### Calculated net spin moment per atom and band gap across crystals of space group R-3 that contain oxygen

The table lists the net spin moment per atom and band gap of 6 crystals of space group R-3 that contain oxygen, which we calculate with PBE in GPAW 26.7.0. Before these calculations, we relax the crystal structures with PBEsol. Unlike the other columns, the mean atomic mass depends only on the formula.

| crystal | net moment per atom (μB) | mean atomic mass (u) | band gap (eV) |
|---|---|---|---|
| Fe2S3O12 | 0.6 | 24 | 0.899 |
| TiFeO3 | 0.8 | 30 | 0.000 |
| TiMnO3 | 1.0 | 30 | 0.767 |
| TiNiO3 | 0.4 | 31 | 0.956 |
| La2MnFeO6 | 0.1 | 48 | 0.000 |
| Li2NbOsO6 | 0.2 | 39 | 0.000 |

The net spin moment per atom ranges from 0.1 μB for La2MnFeO6 to 1.0 μB for TiMnO3. Where the net spin moment per atom is larger, the mean atomic mass is usually lower.

One exception involves TiMnO3 and Fe2S3O12. The net spin moment per atom of TiMnO3 is larger (1.0 μB against 0.6 μB), but its mean atomic mass is higher (30 u against 24 u). Splitting the table, we find a mean net spin moment per atom of 0.7 μB for the 3 crystals that contain titanium and of 0.3 μB for all others.